The table lists distance to the site's neighbours and change in volume per atom for 16 point defects in crystals that contain zinc. All values were calculated with PBEsol in GPAW.

```
crystal       crystal structure                      defect  mean distance to neighbours (Å)  change in volume (%)
HfZn2               cubic Laves  Mn-doped, cell of 24 atoms                            2.951                -2.932
ZnTe                zinc blende  Cd-doped, cell of 32 atoms                            2.769                 1.254
MgZn2CdS4                  Amm2  Bi-doped, cell of 32 atoms                            2.768                 2.678
MgZn5S6                    P3m1                    6.67% Ga                            2.466                 1.328
ScZn3                  P6_3/mmc                      25% Hf                            2.836                -0.654
ZnCdCu4Sn2S8              P-42m  Sb-doped, cell of 32 atoms                            2.536                 0.649
ZnSiN2                     P3m1                      25% Ag                            2.133                 2.362
ZnCd2Te3                   P3m1  Hg-doped, cell of 24 atoms                            2.794                 0.214
Zn                          hcp  Ga-doped, cell of 36 atoms                            2.797                 1.236
ZnO                    P4_2/mnm                      25% Cu                            1.980                -0.608
Zn2SeS                   P6_3mc                       25% P                            2.353                 0.086
Y2ZnPt                   P4/mmm                      25% Ga                            3.230                -0.077
Cu2ZnSnSe4                  I-4  Mo-doped, cell of 32 atoms                            2.401                 2.084
Zn8Se3S5                   P3m1                     6.67% P                            2.296                 0.051
MgZn2O3                    P3m1                      25% Fe                            1.993                 0.388
LiZn3                  P6_3/mmc                    16.7% Ag                            2.712                 3.313
```

The distance to the site's neighbours is largest for Y2ZnPt with 25% Ga (3.230 Å) and smallest for ZnO with 25% Cu (1.980 Å). In this table, the change in volume per atom does not clearly track the distance to the site's neighbours.